This table contains 12 crystals of four elements with their density of states near the Fermi level, degree of spin polarisation near the Fermi level and maximum atomic spin moment, calculated with PBEsol in SIESTA. Structure relaxation was carried out with PBE prior to the calculations reported here. The column for mean atomic mass is computed from the formula alone.

| crystal | structure | DOS within 0.2 eV of the Fermi level (states/eV per atom) | degree of spin polarisation (%) | max. spin moment of an atom (μB) | mean atomic mass (u) |
|---|---|---|---|---|---|
| ZrTi2Cr2N5 | R3m | 0.4 | 16 | 2.2 | 36.1 |
| Mn2SbAsO6 | R3m | 0.1 | 100 | 3.7 | 40.3 |
| TiAl2BiO6 | R32 | 0.3 | 99 | 0.9 | 40.7 |
| NaLaRu2O6 | P4/mmm | 0.7 | 13 | 0.3 | 46.0 |
| ZnCdCu2O4 | Cm | 0.8 | 21 | 0.2 | 46.1 |
| Sr2ZrRuO6 | I4/m | 0.3 | 93 | 1.3 | 46.4 |
| Sr2ZrRuO6 | C2/m | 0.3 | 95 | 1.3 | 46.4 |
| La2ScTiO6 | P4/mmm | 0.5 | 13 | 0.1 | 46.7 |
| TiVMnCo | P4mm | 0.9 | 43 | 0.7 | 53.2 |
| MnGaCu2Se4 | I-4 | 0.3 | 99 | 4.1 | 71.0 |
| Cs2MnCoI6 | P-3m1 | 0.7 | 100 | 4.5 | 114.1 |
| Cs2MnCuI6 | P-3m1 | 0.5 | 65 | 4.3 | 114.6 |

For TiAl2BiO6 and Cs2MnCoI6, degree of spin polarisation near the Fermi level is nearly the same, 99 % and 100 %. Maximum atomic spin moment, at 0.9 μB and 4.5 μB, is clearly different. In most cases, the higher the degree of spin polarisation near the Fermi level, the larger the maximum atomic spin moment. TiAl2BiO6 departs from the tendency relative to Cs2MnCuI6: degree of spin polarisation near the Fermi level 99 % against 65 %, maximum atomic spin moment 0.9 μB against 4.3 μB. Its maximum atomic spin moment is thus smaller although its degree of spin polarisation near the Fermi level is higher. Likewise, TiVMnCo (degree of spin polarisation near the Fermi level 43 %, maximum atomic spin moment 0.7 μB) and ZrTi2Cr2N5 (degree of spin polarisation near the Fermi level 16 %, maximum atomic spin moment 2.2 μB) do not follow the tendency: TiVMnCo has the higher degree of spin polarisation near the Fermi level, but its maximum atomic spin moment is smaller.